Electron affinity, band gap and ionisation energy across films that contain silicon

The table covers 18 films that contain silicon. Each row gives the electron affinity, band gap and ionisation energy as calculated with r2SCAN in VASP. All geometries come from an earlier relaxation with PBEsol.

```
crystal,crystal structure,film,electron affinity (eV),band gap (eV),ionisation energy (eV)
SiGe2Cl(001),–,"10 Å, H-capped, Cl at the surface",5.01,1.04,6.042
Si5C(100),I-4m2,"7.1 Å, H-capped",3.89,0.28,4.168
HfSiO4(110),I4_1/amd,9.3 Å,3.18,5.08,8.263
MgSiAs2(110),I-42d,6.3 Å,4.73,0.57,5.299
Si2GeSnC2(010),Cm,3.4 Å,3.60,1.58,5.178
SiGeO4(001),P-42_1m,16.7 Å,5.21,1.50,6.711
Si2N2O(110),Cmc2_1,9.4 Å,2.74,4.22,6.960
MgSiN2(11-20),P3m1,6.2 Å,2.83,2.30,5.130
Hf3SiO8(100),Cmmm,9.9 Å,4.41,2.29,6.705
ZrSiO4(100),I-4m2,5.6 Å,2.40,3.71,6.117
ZnSiO3(100),C2/m,11.8 Å,4.62,2.02,6.643
SiGe2H(001),–,"10 Å, H-capped, H at the surface",3.50,1.23,4.731
Si3Sn(100),Pmma,"4.0 Å, H-capped",3.09,2.12,5.212
MoSi3C4(11-20),P3m1,4.6 Å,4.97,0.21,5.175
Lu2Si2O7(110),C2/m,15.8 Å,2.14,4.84,6.976
SrAl2Si2(11-20),P-3m1,12.5 Å,3.37,0.27,3.642
SiGeN2O(010),Cm,6.0 Å,4.46,2.40,6.857
SiGe(100),C2/m,"12.8 Å, H-capped",3.59,1.10,4.681
```

The extremes of the ionisation energy are HfSiO4(110) at 8.263 eV and SrAl2Si2(11-20) at 3.642 eV. There is a tendency for the band gap to be larger where the ionisation energy is higher.

An exception to this is SiGe2Cl(001) compared with MgSiN2(11-20). Its ionisation energy is higher (6.042 eV against 5.130 eV), and still its band gap (1.04 eV) is smaller than that of MgSiN2(11-20) (2.30 eV). Split the table into the 8 crystals that contain oxygen and the others: the mean ionisation energy is 6.904 eV for the first group and 4.926 eV for the second.